## Antimony interstitials in crystals that contain antimony: maximum shift of a host atom and maximum gap near the Fermi level

I ran PBEsol calculations in VASP on 6 antimony interstitials in crystals that contain antimony, and the table below collects their maximum shift of a host atom and maximum gap near the Fermi level.

| crystal | crystal structure | defect | max. shift of a host atom (Å) | max. gap near the Fermi level (eV) |
|---|---|---|---|---|
| Ga3SbAsP | Imm2 | Sb interstitial, cell of 31 atoms | 1.4 | 0.2 |
| Li2BiSbO6 | R3 | Sb interstitial, cell of 41 atoms | 3.1 | 1.3 |
| Li3SbS3 | R-3 | Sb interstitial, cell of 29 atoms | 2.7 | 0.7 |
| Li3Sb | P6_3/mmc | Sb interstitial, +2.4% biaxial strain in the (0001) plane, cell of 25 atoms | 2.3 | 0.4 |
| Na3Sb | Cmcm | Sb interstitial, −1.2% biaxial strain in the (11-20) plane, cell of 33 atoms | 2.7 | 0.3 |
| AlSb | Cmc2_1 | Sb interstitial, +0.5% biaxial strain in the (11-20) plane, cell of 33 atoms | 1.6 | 0.3 |

- On the whole, the maximum shift of a host atom follows the maximum gap near the Fermi level: a larger maximum gap near the Fermi level mostly comes with a larger maximum shift of a host atom.
- The Sb interstitial in Li3Sb and the Sb interstitial in Na3Sb do not fit the tendency. With 0.4 eV against 0.3 eV, the Sb interstitial in Li3Sb has the larger maximum gap near the Fermi level, while its maximum shift of a host atom of 2.3 Å is smaller than the 2.7 Å of the Sb interstitial in Na3Sb.
- The crystals that contain lithium, 3 in number, average 2.7 Å in maximum shift of a host atom, while the rest average 1.9 Å.